This table covers 12 crystals that contain cadmium. The columns give effective hole mass and density, calculated with PBE+D4 in CP2K.

| crystal | hole mass (mₑ) | density (g/cm³) |
|---|---|---|
| ZnCd3Te2Se2 (Cmm2) | 0.146 | 5.613 |
| ZnCdTeSe (Pmm2) | 0.160 | 5.556 |
| Cd4Se3S (P-43m) | 0.175 | 5.305 |
| CdTe (wurtzite) | 0.175 | 5.710 |
| Mg4ZnCd3Te8 (R3m) | 0.224 | 4.724 |
| Mg4Zn3CdTe8 (R3m) | 0.225 | 4.657 |
| Zn3CdO4 (Amm2) | 0.241 | 5.594 |
| Cd2SeS (P3m1) | 0.253 | 5.174 |
| CdS (zinc blende) | 0.279 | 4.689 |
| CdS (wurtzite) | 0.339 | 4.753 |
| CdSe5 (Pmn2_1) | 0.644 | 4.406 |
| CaCdBr4 (P2/m) | 1.012 | 4.285 |

Crystals with a larger effective hole mass mostly have a lower density. CdS (wurtzite) does not follow this. Its effective hole mass is larger than that of Mg4Zn3CdTe8, 0.339 mₑ against 0.225 mₑ. Yet its density is higher: 4.753 g/cm³ against 4.657 g/cm³.